## Computed minimum direct gaps of selected crystals that contain lanthanum

The following table summarises minimum direct gaps for 8 crystals that contain lanthanum. The values were computed in SIESTA at the revPBE level. Relaxation of the structures had been carried out beforehand with PBEsol. Mean atomic masses were determined from the formulae and are not outputs of the calculations. Whether each of these crystals can actually be made is not established by such calculations, and some exist only on paper.

```
crystal             minimum direct gap (eV)  mean atomic mass (u)
La8Te3Se3N4 (Pm)                      0.743                    99
LaLu2AlO6 (I4/m)                      2.446                    61
La3Al3N2O6 (Cm)                       2.704                    44
LaTiAlPbO6 (F-43m)                    2.748                    52
La2MgGeO6 (P4/mmm)                    3.088                    47
LaYGa2O6 (P4/mmm)                     3.233                    46
La2YScBe4O10 (P1)                     4.311                    34
LaYAl2O6 (R32)                        4.694                    38
```

Of the crystals listed, LaYAl2O6 has the largest minimum direct gap, at 4.694 eV, and La8Te3Se3N4 the smallest, at 0.743 eV. On the whole, the mean atomic mass is lower where the minimum direct gap is larger, although the tendency is not strict.

One departure from this is found for La2MgGeO6 compared with La3Al3N2O6. The minimum direct gap is larger for La2MgGeO6 (3.088 eV against 2.704 eV), but the mean atomic mass is higher (47 u against 44 u). A mean minimum direct gap of 4.079 eV is obtained for the 3 crystals that contain yttrium, compared with 2.346 eV for the rest.